None of the numbers below were measured. The band gap and effective electron mass of these 15 crystals that contain germanium were calculated with revTPSS in VASP 6.6.1. The atomic positions and cell shapes come from an earlier relaxation with PBE. Mean atomic masses need no calculations of this kind, since the formula fixes them.

```
crystal,band gap (eV),electron mass (mₑ),mean atomic mass (u)
Ge5SnN8 (I-4),1.1,0.1,42.42
HfGe5N8 (I-4),1.2,0.2,46.69
MgGe2PbN4 (Cm),1.2,0.6,54.10
SiGe2SnO8 (P2/m),1.6,0.2,35.00
Mg2ZnGeO4 (P2/m),1.6,0.6,31.33
Si2GeSnO8 (Pm),2.2,0.3,31.29
Li2CdGeO4 (C222_1),2.5,0.4,32.86
Li4Cd2SiGeO8 (C2),2.7,0.4,30.08
Li2In2SiGe3O12 (P1),2.8,0.4,34.07
GePbCl4 (Pmn2_1),3.0,0.7,70.27
ZrGeO4 (I-4m2),3.0,0.6,37.98
Li2Al2SiGe3O12 (P1),3.8,0.4,25.29
ZrHfGe2O8 (I-4),4.0,0.8,45.25
Zr6HfGeO16 (C2),4.2,1.6,43.94
Sc2SiGeO7 (Cm),4.6,2.3,27.51
```

Sc2SiGeO7 has the largest effective electron mass in the table, at 2.3 mₑ, and Ge5SnN8 the smallest, at 0.1 mₑ. The effective electron mass generally follows the band gap. Crystals with a larger band gap mostly show a larger effective electron mass, even if not all of them do.

Not every crystal fits. Si2GeSnO8 has a band gap of 2.2 eV and MgGe2PbN4 one of 1.2 eV, so the band gap of Si2GeSnO8 is larger. Yet the effective electron mass of Si2GeSnO8 is smaller: 0.3 mₑ against 0.6 mₑ. On average, the effective electron mass is 0.2 mₑ for the 3 crystals that contain tin and 0.8 mₑ for the others.